Below are maximum gap near the Fermi level and maximum atomic spin moment of 10 point defects in crystals that contain aluminium. They come from PBEsol+D3(BJ) calculations run in GPAW. Before these calculations, the structures had been relaxed with PBEsol.

| crystal | crystal structure | defect | max. gap near the Fermi level (eV) | max. spin moment of an atom (μB) |
|---|---|---|---|---|
| LaAlO3 | Imma | 25% Ce | 3.453 | 0.918 |
| AlCl3 | – | 16.7% Se, sheet | 3.552 | 0.375 |
| LiAlO2 | R-3m | Ge-doped, +1% biaxial strain in the (0001) plane, cell of 52 atoms | 3.701 | 0.272 |
| Al3InO6 | R3 | Sn-doped, cell of 40 atoms | 2.779 | 0.247 |
| AlGaIn2O6 | R3 | Hg-doped, cell of 40 atoms | 1.306 | 0.161 |
| GaAl3N4 | P-43m | C-doped, cell of 32 atoms | 2.532 | 0.160 |
| AlCuO2 | R-3m | Cd-doped, cell of 28 atoms | 1.865 | 0.119 |
| AlP | Imm2 | P vacancy, −1% biaxial strain in the (110) plane, cell of 31 atoms | 1.083 | 0.076 |
| Al2AsP | R3m | As vacancy, +4.5% biaxial strain in the (0001) plane, cell of 27 atoms | 1.159 | 0.054 |
| AlB3P4 | P-4m2 | P vacancy (next to 2 B), cell of 31 atoms | 0.443 | 0.054 |

The maximum atomic spin moment and the maximum gap near the Fermi level tend to rise together. One exception involves LaAlO3 with 25% Ce and Ge-doped LiAlO2. Of the two, LaAlO3 with 25% Ce has the larger maximum atomic spin moment, 0.918 μB to 0.272 μB. Its maximum gap near the Fermi level, at 3.453 eV, is smaller than the 3.701 eV of Ge-doped LiAlO2. Averaged over the 3 crystals that contain phosphorus, the maximum gap near the Fermi level is 0.895 eV. The remaining crystals give 2.741 eV.